Computed longitudinal speed of sound, elastic constant C44, mean nearest-neighbour distance and elastic constant C13 for crystals of four elements

For 11 crystals of four elements, the table gives the longitudinal speed of sound, elastic constant C44, mean nearest-neighbour distance and elastic constant C13 as calculated with PET-MAD-S 1.6 in UPET.

```
crystal,structure,longitudinal speed of sound (km/s),C44 (GPa),mean nearest-neighbour distance (Å),C13 (GPa)
Zr2HfTa2N5,R-3m,5.8,171.15,2.23,189.7
NbMoSiC,R3m,6.9,105.94,2.27,189.2
ScAlBiN3,P3m1,6.2,100.57,2.21,80.0
Mg2Zn3SeS4,I-4m2,5.4,34.60,2.39,53.8
Al2GaIn2P5,R3m,5.8,34.45,2.40,38.3
Al7Sb2As4P,R3m,5.5,33.08,2.47,32.7
Al8Sb3As2P3,P3m1,5.7,30.64,2.47,32.5
Hg3TeSeS,P3m1,2.8,10.72,2.65,30.6
MgHgTeSe,P3m1,3.1,9.28,2.67,27.3
RbPb2PBr2,P-6m2,2.9,20.49,3.15,21.2
SrLi4Se2Br2,P4/mmm,3.6,8.81,2.63,15.6
```

Crystals with a larger mean nearest-neighbour distance tend to have a lower elastic constant C13, although the trend is not strict. The tendency does not hold for MgHgTeSe and SrLi4Se2Br2. With a mean nearest-neighbour distance of 2.67 Å, MgHgTeSe exceeds SrLi4Se2Br2 (2.63 Å) in this respect, but its elastic constant C13 of 27.3 GPa is higher than that of SrLi4Se2Br2, which is 15.6 GPa. RbPb2PBr2 has the largest mean nearest-neighbour distance in the table (3.15 Å), and ScAlBiN3 has the smallest mean nearest-neighbour distance (2.21 Å). Although the mean nearest-neighbour distance of Zr2HfTa2N5 (2.23 Å) is close to that of ScAlBiN3 (2.21 Å), the two differ clearly in elastic constant C13, with 189.7 GPa and 80.0 GPa.

The results do not reveal which of these crystals can be produced. Several of them remain purely theoretical.